# Crystals of space group C2 that contain phosphorus: minimum direct gaps

We calculate the minimum direct gaps of 9 crystals of space group C2 that contain phosphorus with PBE in GPAW 26.7.0 and collect the values in the table below. A relaxation with PBEsol provides the crystal structures used here. The mean atomic mass is not a result of the calculations but follows from the formula. Such calculations leave open whether all these crystals can be made, and several of them exist only as calculated structures.

```
crystal     mean atomic mass (u)  minimum direct gap (eV)
KInP2O7                    29.81                    4.091
KInP2S7                    40.03                    2.151
LiAgP2S6                   36.91                    1.492
AlGa2In3P6                 58.06                    1.300
AlAgAs2P2                  57.77                    1.250
Al6SbAs2P3                 43.87                    1.170
Ga3In5P8                   64.44                    0.591
AlIn4As3P2                 77.30                    0.496
Cu3PSe2S2                  55.46                    0.422
```

In most pairs of crystals, the one with the higher mean atomic mass has the smaller minimum direct gap. AlGa2In3P6 and Al6SbAs2P3 go against this tendency: AlGa2In3P6 has the higher mean atomic mass (58.06 u against 43.87 u), yet its minimum direct gap is larger (1.300 eV against 1.170 eV).